## Calculated volume per atom and density of crystals that contain scandium

I used MACE with MACE-MPA-0 to calculate the volume per atom and density of 11 crystals that contain scandium. The table collects the results. Unlike the other columns, the mean atomic mass comes from the formula, not from the calculations.

```
crystal             volume per atom (Å³)  density (g/cm³)  mean atomic mass (u)
Sc5In2N7 (I-4m2)                   15.11            4.338                  39.5
Gd3Sc4InO12 (P3m1)                 12.66            6.286                  47.9
Sc2AlInN4 (I-4m2)                  11.16            5.351                  36.0
Sc4GaIn2N7 (Imm2)                  11.65            5.875                  41.2
ScGa2BN4 (P3m1)                    10.85            4.806                  31.4
YScGaN3 (Imm2)                     12.10            5.618                  40.9
ScAlB2N4 (P3m1)                     9.06            3.429                  18.7
Sc2AlP3 (P-6m2)                    18.16            3.198                  35.0
ScAlGa2O6 (R3)                     10.12            5.045                  30.7
GdSc4In3O12 (P3m1)                 12.26            5.915                  43.7
Sc3GaCu2O8 (R-3m)                  11.83            4.607                  32.8
```

No crystal here has a density above that of Gd3Sc4InO12 (6.286 g/cm³) or below that of Sc2AlP3 (3.198 g/cm³). The density tends to grow with the mean atomic mass, with some exceptions. I note Sc5In2N7 and ScAlGa2O6 as one departure from the rule. The mean atomic mass of Sc5In2N7 (39.5 u) is higher than that of ScAlGa2O6 (30.7 u), and still its density, 4.338 g/cm³, is lower than 5.045 g/cm³. Although the atoms of Sc5In2N7 are heavier than those of ScAlGa2O6, Sc5In2N7 has the lower density, because its volume per atom is 15.11 Å³ compared with 10.12 Å³. Separating out the 5 crystals that contain indium gives a mean density of 5.553 g/cm³ for them and 4.450 g/cm³ for the rest.